Each row is one of 14 carbon-doped crystals, and the columns give its distance to the site's neighbours and change in volume per atom as calculated with PBEsol using Quantum ESPRESSO.

| crystal | crystal structure | defect | mean distance to neighbours (Å) | change in volume (%) |
|---|---|---|---|---|
| Sc3ZrN4 | Pm-3m | C-doped, cell of 32 atoms | 2.246 | 0.6 |
| AlIn5N6 | P3m1 | C-doped, cell of 36 atoms | 2.145 | 0.4 |
| Al2PN | R-3m | C-doped, cell of 28 atoms | 2.111 | −0.1 |
| ZrN | rock salt | C-doped, cell of 32 atoms | 2.269 | 0.5 |
| ZrHfTiN3 | P3m1 | C-doped, cell of 24 atoms | 2.185 | 0.6 |
| Si2GeN4 | Cc | C-doped, cell of 28 atoms | 1.851 | 1.2 |
| In5As3P2 | R3m | C-doped, cell of 30 atoms | 2.224 | −3.3 |
| Al2GaIn3N6 | P3m1 | C-doped, cell of 36 atoms | 2.067 | 0.5 |
| In3As2P | P3m1 | C-doped, cell of 24 atoms | 2.227 | −4.0 |
| YSc2InN4 | Pmmm | C-doped, cell of 32 atoms | 2.322 | 0.6 |
| Al2GaN3 | P3m1 | C-doped, cell of 24 atoms | 1.960 | 1.5 |
| LaY2N3 | P-3m1 | C-doped, cell of 24 atoms | 2.553 | 0.8 |
| Fe23B6 | Fm-3m | C-doped, cell of 29 atoms | 2.052 | −0.5 |
| Sc2InN3 | P-3m1 | C-doped, cell of 24 atoms | 2.272 | 0.9 |

Among these crystals, C-doped In3As2P has the smallest change in volume per atom (−4.0 %) and C-doped Al2GaN3 the largest (1.5 %). The distance to the site's neighbours does not follow the change in volume per atom in any clear way here. The 11 crystals that contain nitrogen have a mean change in volume per atom of 0.7 %, the others one of −2.6 %.